### The change in volume per atom and distance to the site's neighbours of point defects in crystals that contain sulfur

The table below lists the change in volume per atom and distance to the site's neighbours of 13 point defects in crystals that contain sulfur, all of which were calculated with PET-OMat-S in UPET.

| crystal | crystal structure | defect | change in volume (%) | mean distance to neighbours (Å) |
|---|---|---|---|---|
| AlInS3 | R-3 | Ga-doped, cell of 30 atoms | 0.5 | 2.48 |
| Zn3CdTe2S2 | Cmm2 | 25% As | -3.2 | 2.50 |
| Zn5SeS4 | R3m | Au-doped, cell of 30 atoms | 1.1 | 2.52 |
| Hg3S2Cl2 | I2_13 | Se-doped, cell of 28 atoms | 0.8 | 2.56 |
| Cd3Se2S | Cm | As-doped, cell of 36 atoms | 0.8 | 2.59 |
| GePbTeS | R3m | 14.3% As | -1.9 | 2.60 |
| CuAsS | Pnma | Sb-doped, cell of 24 atoms | 1.9 | 2.61 |
| ZnS | zinc blende | 3.7% Br | 0.9 | 2.66 |
| Cd3Hg2SeS4 | I-4m2 | Sb-doped, cell of 30 atoms | 1.9 | 2.68 |
| GaCuS2 | Cm | I-doped, −1% biaxial strain in the (10-10) plane, cell of 32 atoms | 3.1 | 2.75 |
| ZnCdSeS | P3m1 | 25% Br | 6.4 | 2.77 |
| CaS | rock salt | 12.5% P | 1.3 | 2.89 |
| K2S | antifluorite | P-doped, cell of 24 atoms | 1.6 | 3.30 |

The table suggests that a larger change in volume per atom goes, more often than not, with a larger distance to the site's neighbours. This tendency does not hold everywhere. Au-doped Zn5SeS4 has a larger change in volume per atom than GePbTeS with 14.3% As (1.1 % against -1.9 %), yet its distance to the site's neighbours of 2.52 Å is smaller than the 2.60 Å of GePbTeS with 14.3% As.